**Results for crystals of space group Pnma that contain hydrogen: density, formation energy and minimum optical phonon frequency**

We calculate the density, formation energy and minimum optical phonon frequency of 9 crystals of space group Pnma that contain hydrogen with PBEsol in VASP 6.6.1, and the table below gives the results. The formula alone gives the mean atomic mass, so this column is not a calculated result.

```
crystal  density (g/cm³)  formation energy (eV/atom)  mean atomic mass (u)  min. optical phonon at Γ (cm⁻¹)
Li2HClO            1.523                     −1.7239                    13                             66.8
MgH2               1.801                     −0.1623                     9                            133.6
CaH2               2.040                     −0.6233                    14                            126.8
Li2HIO             2.809                     −1.5404                    32                             25.9
AlHO2              3.410                     −2.4322                    15                            175.4
SrH2               3.471                     −0.5939                    30                             80.5
GaHO2              5.232                     −1.6870                    26                            107.5
Ag2HIO             5.945                     −0.4181                    72                            −35.6
PbH2               7.460                      0.3608                    70                           −333.3
```

PbH2 gives the lowest minimum optical phonon frequency we find in this table, −333.3 cm⁻¹, while AlHO2 gives the highest minimum optical phonon frequency, 175.4 cm⁻¹. The minimum optical phonon frequency tends to fall as the mean atomic mass rises: where the mean atomic mass is higher, the minimum optical phonon frequency is mostly lower. AlHO2 and Li2HClO go against this tendency: AlHO2 has the higher mean atomic mass (15 u against 13 u), yet its minimum optical phonon frequency is higher, 175.4 cm⁻¹ against 66.8 cm⁻¹. Down the group, the minimum optical phonon frequency drops step by step: MgH2 133.6 cm⁻¹, CaH2 126.8 cm⁻¹, SrH2 80.5 cm⁻¹. Where the phonon table shows a negative frequency, we read it as an imaginary one. It indicates that the structure, in this form, is not stable.